## Calculated formation energy and net spin moment per atom for crystals that contain platinum

The table below lists the formation energy and net spin moment per atom of 12 crystals that contain platinum, calculated with PBEsol in VASP.

| crystal | structure | formation energy (eV/atom) | net moment per atom (μB) |
|---|---|---|---|
| MnPtO3 | R3c | -0.91 | 0.0 |
| SmGa3Pt | I-4m2 | -0.69 | 1.2 |
| CoNi8Pt3 | Pmmm | -0.07 | 0.7 |
| CoNiPd2Pt2 | P2_1/m | -0.05 | 0.7 |
| MnFe5Co2Pt2 | P4/mmm | -0.03 | 1.7 |
| CoCu3Pt2 | P3m1 | -0.02 | 0.3 |
| CoNi2Pt2 | R3m | -0.01 | 0.7 |
| FeNi2Pt | R-3m | 0.00 | 1.1 |
| Ni2Pt7Ir | Cm | 0.01 | 0.2 |
| Co3Ni3CuPt | P-4m2 | 0.01 | 0.9 |
| Mn2Fe2CoNiPt2 | Pc | 0.09 | 1.8 |
| CoNi3Pt8 | Pm-3m | 0.28 | 0.7 |

The net spin moment per atom is largest for Mn2Fe2CoNiPt2 and smallest for MnPtO3, at 1.8 μB and 0.0 μB respectively. Within this set, the net spin moment per atom does not follow the formation energy in any clear way. Averaged over the 3 crystals that contain iron, the net spin moment per atom is 1.5 μB, compared with 0.6 μB for the remaining crystals.